This table covers 9 crystals that contain antimony. For each it gives mean nearest-neighbour distance, density and net spin moment per atom, as calculated with PBEsol using VASP.

```
crystal	mean nearest-neighbour distance (Å)	density (g/cm³)	net moment per atom (μB)
MnSb (P6_3/mmc)	2.663	5.936	1.87
TmSb (rock salt)	3.060	8.420	0.76
TmNiSb (half-Heusler)	2.711	9.453	0.57
GdNiSb (half-Heusler)	2.732	8.928	2.33
FeCoSb2PS (Pm)	2.316	7.205	0.12
Co3Cu3Sb2 (P4mm)	2.594	9.681	0.29
NiSbO3 (R3c)	2.043	6.617	0.32
TiFeSb (half-Heusler)	2.543	7.397	0.32
SrMnSbF (P4/nmm)	2.572	5.671	0.00
```

The net spin moment per atom and the mean nearest-neighbour distance tend to go together. A larger net spin moment per atom usually comes with a larger mean nearest-neighbour distance. An exception is NiSbO3. It has a larger net spin moment per atom than SrMnSbF (0.32 μB and 0.00 μB), yet a smaller mean nearest-neighbour distance (2.043 Å and 2.572 Å). The mean nearest-neighbour distance is largest for TmSb (3.060 Å) and smallest for NiSbO3 (2.043 Å).